Below, 6 single layers that contain tellurium are compared by their energy above the bulk, work function, net spin moment per atom and mean nearest-neighbour distance, each calculated with rev-vdW-DF2 as implemented in VASP 6.6.1.

| crystal | energy above the bulk (J/m²) | work function (eV) | net moment per atom (μB) | mean nearest-neighbour distance (Å) |
|---|---|---|---|---|
| MnFeTe2 | 0.5 | 4.59 | 0.96 | 2.567 |
| CrTe2 | 0.5 | 5.28 | 0.81 | 2.689 |
| NbCrTe4 | 0.4 | 4.83 | 0.39 | 2.719 |
| HfVTe4 | 0.4 | 5.06 | 0.24 | 2.773 |
| FeBiSbTe4 | 0.3 | 4.60 | 0.56 | 2.927 |
| CeTe3 | 0.4 | 4.96 | 0.14 | 3.182 |

Of all entries, CeTe3 shows the largest mean nearest-neighbour distance, 3.182 Å, and MnFeTe2 the smallest, 2.567 Å. In this set the net spin moment per atom and the mean nearest-neighbour distance pull in opposite directions: where the net spin moment per atom is larger, the mean nearest-neighbour distance is mostly smaller. Not every crystal follows this pattern. Compare FeBiSbTe4 and NbCrTe4, whose net spin moment per atom values are 0.56 μB and 0.39 μB, respectively. Although the net spin moment per atom of FeBiSbTe4 is larger, its mean nearest-neighbour distance (2.927 Å) is larger than that of NbCrTe4 (2.719 Å).